**Crystals of space group P4/mmm: calculated volume per atom and density**

For 7 crystals of space group P4/mmm, the volume per atom and density were calculated in SevenNet 0.13.0 at the SevenNet-l3i5+D3(BJ) level and are listed below. The column for mean atomic mass follows from each formula and is not an output of the calculations.

```
crystal     volume per atom (Å³)  density (g/cm³)  mean atomic mass (u)
Na2CaH2Cl2                 23.46             1.61                    23
K2CaH2Cl2                  26.47             1.71                    27
Rb2CaH2Cl2                 28.75             2.34                    41
Sr2HfTiO6                  13.01             6.35                    50
Cs2CaH2Cl2                 32.18             2.79                    54
Ba2SrSn3O9                 14.16             6.74                    57
Sr2SeS                     28.51             4.17                    72
```

By and large, mean atomic mass increases along with density across these crystals. Compare Sr2HfTiO6 with Cs2CaH2Cl2. The density of Sr2HfTiO6 is higher (6.35 g/cm³ against 2.79 g/cm³), yet its mean atomic mass (50 u) is lower than that of Cs2CaH2Cl2 (54 u). Volume per atom explains the result: 32.18 Å³ for Cs2CaH2Cl2 against 13.01 Å³ for Sr2HfTiO6. This more than offsets the heavier atoms of Cs2CaH2Cl2 and makes it the less dense crystal. Averaged over the 4 crystals that contain calcium, the density is 2.11 g/cm³, against 5.75 g/cm³ for the rest. Along the series Na2CaH2Cl2 1.61 g/cm³, K2CaH2Cl2 1.71 g/cm³, Rb2CaH2Cl2 2.34 g/cm³, Cs2CaH2Cl2 2.79 g/cm³, one element moves down its group and the density rises at each step.